## Calculated effective hole mass, band gap and effective electron mass for crystals of space group P4/nmm that contain oxygen

For 6 crystals of space group P4/nmm that contain oxygen, the effective hole mass, band gap and effective electron mass were calculated at the LDA level using FLEUR. The results are collected in the following table. Before the calculations, each structure was relaxed using PBE+D3(BJ). Note on the columns: the mean atomic mass is obtained from the formula, not from the calculations.

| crystal | hole mass (mₑ) | band gap (eV) | mean atomic mass (u) | electron mass (mₑ) |
|---|---|---|---|---|
| BiIO | 0.605 | 1.46 | 117.29 | 0.26 |
| LaBiTe2O | 0.639 | 0.48 | 123.82 | 0.25 |
| SrO | 1.447 | 2.97 | 51.81 | 0.36 |
| BiBrO | 1.022 | 2.04 | 101.63 | 0.40 |
| BiClO | 1.157 | 2.52 | 86.81 | 0.37 |
| BaO | 1.550 | 3.31 | 76.66 | 0.41 |

Crystals with a larger band gap tend to have a larger effective hole mass as well. Compare BiIO and LaBiTe2O: the band gap is 1.46 eV for BiIO and 0.48 eV for LaBiTe2O, so BiIO has the larger band gap. Its effective hole mass, however, is smaller: 0.605 mₑ against 0.639 mₑ. In the series BiClO 1.157 mₑ, BiBrO 1.022 mₑ, BiIO 0.605 mₑ, one element moves down a group of the periodic table, and the effective hole mass falls at each step.